Table of band gaps for crystals of space group R-3m that contain oxygen

This table gives calculated band gaps for 17 crystals of space group R-3m that contain oxygen. The method is RPBE, and the program is GPAW. All calculations start from structures that had been relaxed with PBEsol. No calculation enters the mean atomic mass, which is fixed by the formula of each crystal.

| crystal | band gap (eV) | mean atomic mass (u) |
|---|---|---|
| RhAgO2 | 0.50 | 60.69 |
| RbKSn2O3 | 1.17 | 58.57 |
| Zr2NO | 0.00 | 53.11 |
| Ba3As2O8 | 4.42 | 53.06 |
| Ba3Mn2O8 | 1.20 | 49.99 |
| CuRhO2 | 0.73 | 49.61 |
| NaInO2 | 2.23 | 42.45 |
| NaRhO2 | 0.00 | 39.47 |
| LiRhO2 | 0.84 | 35.46 |
| Zn2AlGa3O8 | 2.99 | 35.35 |
| CuScO2 | 2.28 | 35.12 |
| NaGaO2 | 3.46 | 31.18 |
| AlCuO2 | 1.98 | 30.63 |
| MgZnO2 | 2.74 | 30.42 |
| Li3Ni3AgO8 | 0.00 | 28.85 |
| NaNiO2 | 0.00 | 28.42 |
| LiAlO2 | 6.54 | 16.48 |

The 3 crystals that contain aluminium have a mean band gap of 3.84 eV, the others one of 1.40 eV. For these crystals, the band gap and the mean atomic mass appear unrelated.